For 13 crystals of space group P4/mmm we calculated the mean nearest-neighbour distance, formation energy and density with PBE, using VASP, and collected the results in the table below. The mean atomic mass in the table is not a result of the calculations. It follows directly from the formula. Some of the crystals listed exist only on paper. Calculations like these do not show which of them can be made.

```
crystal,mean nearest-neighbour distance (Å),formation energy (eV/atom),mean atomic mass (u),density (g/cm³)
TiZn2SiO6,1.95,-1.8209,30.27,5.0
WGeO4,2.12,-1.4121,53.41,8.9
Ga2RhRu,2.62,-0.5008,85.86,10.3
Sr2TiBiO6,2.17,-2.3733,52.81,6.0
Sr2VGaO6,2.06,-2.4982,39.19,5.5
Ni2IrRuSi8,2.38,-0.4002,52.95,6.1
SrTi2SnSe6,2.71,-0.8878,77.59,5.1
AlCu2Ru,2.56,0.0521,63.79,8.1
LaV2AgO6,2.06,-2.3318,44.47,6.5
Fe2PtRu,2.59,0.0729,101.96,12.4
ZnInAg6,2.90,-0.0318,103.43,9.5
TiRu2Mo,2.65,-0.2682,86.49,9.8
BaSrF4,2.60,-3.8875,50.16,4.5
```

Across the table, a higher density tends to go with a higher mean atomic mass. LaV2AgO6 and SrTi2SnSe6 are an example where the tendency fails: the density of LaV2AgO6 is higher (6.5 g/cm³ against 5.1 g/cm³), and still its mean atomic mass, 44.47 u, is lower than the 77.59 u found for SrTi2SnSe6. For SrTi2SnSe6 the atoms are heavier than for LaV2AgO6, but they are spread over more space (25.2 Å³ per atom against 11.4 Å³). This makes SrTi2SnSe6 the less dense one. Averaging the density over the 4 crystals that contain strontium gives 5.3 g/cm³. The same average over the other crystals gives 8.5 g/cm³. The density ranges from 4.5 g/cm³ for BaSrF4 to 12.4 g/cm³ for Fe2PtRu.